# Iodine-doped crystals: calculated substitution energy, change in volume per atom and distance to the site's neighbours

Using the unnamed code with r2SCAN, we calculated the substitution energy, change in volume per atom and distance to the site's neighbours of 10 iodine-doped crystals, and the results are collected in the table.

| crystal | crystal structure | defect | substitution energy (eV) | change in volume (%) | mean distance to neighbours (Å) |
|---|---|---|---|---|---|
| BaScCuSe3 | Cmcm | I-doped, cell of 36 atoms | 1.75 | 2.10 | 2.8730 |
| PdTe | NiAs type | I-doped, cell of 32 atoms | 0.46 | 0.77 | 2.9336 |
| Zn3SeS2 | P3m1 | I-doped, cell of 48 atoms | 2.64 | 1.81 | 2.8376 |
| Te | P3_221 | I-doped, cell of 27 atoms | 0.29 | 0.21 | 3.3163 |
| Mg2Cd3Se5 | I-4m2 | I-doped, cell of 50 atoms | 1.38 | 1.98 | 3.0263 |
| CdSe | rock salt | I-doped, cell of 32 atoms | 0.20 | 2.13 | 3.0292 |
| CdCu2SnTe2Se2 | Fmm2 | I-doped, cell of 32 atoms | 0.34 | 1.14 | 2.8749 |
| Cd3Hg3Te4Se2 | Cm | I-doped, cell of 24 atoms | 0.56 | 4.27 | 3.1554 |
| NbPbS2 | P6_3/mmc | I-doped, cell of 32 atoms | 1.50 | 2.27 | 2.7908 |
| Hf5Te4 | I4/m | I-doped, cell of 27 atoms | 1.06 | -0.09 | 2.9789 |

Crystals with a higher substitution energy mostly have a smaller distance to the site's neighbours, though there are exceptions. Consider I-doped Mg2Cd3Se5 and I-doped CdCu2SnTe2Se2. Although the substitution energy of I-doped Mg2Cd3Se5 is higher (1.38 eV against 0.34 eV), its distance to the site's neighbours is larger: 3.0263 Å against 2.8749 Å. The 5 crystals that contain tellurium have a mean distance to the site's neighbours of 3.0518 Å, the others one of 2.9114 Å. Energies refer to neutral defects and to atoms exchanged with the pure elements.